For 7 point defects in crystals that contain silicon I calculated the density of states near the Fermi level and substitution energy with PBE, using VASP 6.6.1, and the following table sets out the results.

| crystal | crystal structure | defect | DOS within 0.4 eV of the Fermi level (states/eV per atom) | substitution energy (eV) |
|---|---|---|---|---|
| Si4GeSn3 | P-43m | Bi-doped, cell of 32 atoms | 0.12 | 1.1 |
| Si5Ge3C2 | R3m | In-doped, cell of 30 atoms | 0.13 | -1.2 |
| NbSiC2 | P3m1 | P-doped, cell of 36 atoms | 0.38 | 0.1 |
| Si2GeC | P3m1 | B-doped, cell of 36 atoms | 0.17 | -1.5 |
| Sc4Ir7Si6 | Im-3m | Sb-doped, cell of 34 atoms | 0.38 | 1.0 |
| NiSi2 | fluorite | Au-doped, cell of 24 atoms | 0.32 | 2.4 |
| Ni5Pt3Si8 | Pm | Fe-doped, cell of 32 atoms | 0.29 | -0.1 |

Of the crystals in the table, 3 contain germanium. Their mean density of states near the Fermi level is 0.14 states/eV per atom, against 0.34 states/eV per atom for the remaining ones. In this set, the substitution energy and the density of states near the Fermi level appear to vary independently of each other.

Every defect considered is neutral, and I measure its energy against the pure elements as the source and sink of atoms.